### Calculated Young's modulus and elastic constant C13 of crystals of space group R3m

Calculated Young's modulus and elastic constant C13 are tabulated for 10 crystals of space group R3m. Calculations were done with PBEsol in the unnamed code.

| crystal | Young's modulus (GPa) | C13 (GPa) |
|---|---|---|
| TiSiC2 | 172.7 | 102 |
| AlInP2 | 97.4 | 43 |
| Al3InBAs5 | 93.5 | 41 |
| GaIn4P5 | 88.8 | 39 |
| ZnAl4As4Se | 95.0 | 38 |
| Zn5Cd2Te6S | 52.2 | 31 |
| Sn4Te3Se | 59.5 | 30 |
| Pb2ClF3 | 37.7 | 30 |
| GaAlSb2 | 75.7 | 27 |
| AlGaBi2 | 55.1 | 24 |

At 102 GPa, the elastic constant C13 of TiSiC2 is the highest in the table. The lowest is that of AlGaBi2, at 24 GPa. Where the elastic constant C13 is higher, the Young's modulus is usually higher as well. Compare Zn5Cd2Te6S (elastic constant C13 31 GPa, Young's modulus 52.2 GPa) with GaAlSb2 (elastic constant C13 27 GPa, Young's modulus 75.7 GPa). Zn5Cd2Te6S has the higher elastic constant C13, yet the lower Young's modulus.